Calculated distance to the site's neighbours and change in volume per atom for point defects in crystals that contain sulfur

This covers 16 point defects in crystals that contain sulfur. The distance to the site's neighbours and change in volume per atom in the table were all obtained from PET-MAD-S 1.6 calculations in UPET 0.3.1.

| crystal | crystal structure | defect | mean distance to neighbours (Å) | change in volume (%) |
|---|---|---|---|---|
| Pb3TeSeS | P3m1 | P-doped, cell of 24 atoms | 3.025 | -1.48 |
| Sn2Pb3S5 | C2/m | As-doped, cell of 30 atoms | 2.936 | 0.45 |
| SnPb4SeS4 | R3m | 8.33% Sb | 2.919 | 1.17 |
| Ge3PbTe2SeS | Pm | As-doped, cell of 32 atoms | 2.889 | -0.76 |
| InAg2BiS4 | Pmn2_1 | 6.25% Cl | 2.845 | -0.37 |
| PtSnSe2S2 | Imm2 | 6.25% Cl | 2.646 | 0.45 |
| Cd6Te2SeS3 | P3m1 | In-doped, cell of 36 atoms | 2.631 | 0.09 |
| ZnS | wurtzite | Br-doped, cell of 36 atoms | 2.627 | 1.76 |
| IrS2 | Pa-3 | 12.5% Sb | 2.593 | 6.57 |
| ZnCd3S4 | P-43m | Se-doped, cell of 32 atoms | 2.582 | 0.83 |
| Ti4TeS3 | P-6m2 | 25% W | 2.450 | -1.23 |
| PdS | P4_2/m | 6.25% Au | 2.368 | 0.54 |
| Cu2HgSnS4 | I-42m | Al-doped, cell of 32 atoms | 2.273 | -1.92 |
| ZrSO | P4/nmm | Lu-doped, cell of 24 atoms | 2.262 | 1.02 |
| Cu3Se2S | Cmcm | P-doped, cell of 36 atoms | 2.249 | -0.91 |
| Cu2SiS3 | Cc | B-doped, cell of 36 atoms | 1.971 | -2.13 |

The distance to the site's neighbours ranges from 1.971 Å for B-doped Cu2SiS3 up to 3.025 Å for P-doped Pb3TeSeS. In this set, knowing the distance to the site's neighbours doesn't tell you much about the change in volume per atom. The 3 crystals that contain copper have a mean distance to the site's neighbours of 2.164 Å. The rest come to 2.675 Å. Br-doped ZnS and IrS2 with 12.5% Sb are practically tied on distance to the site's neighbours (2.627 Å vs. 2.593 Å), while the change in volume per atom differs clearly (1.76 % vs. 6.57 %).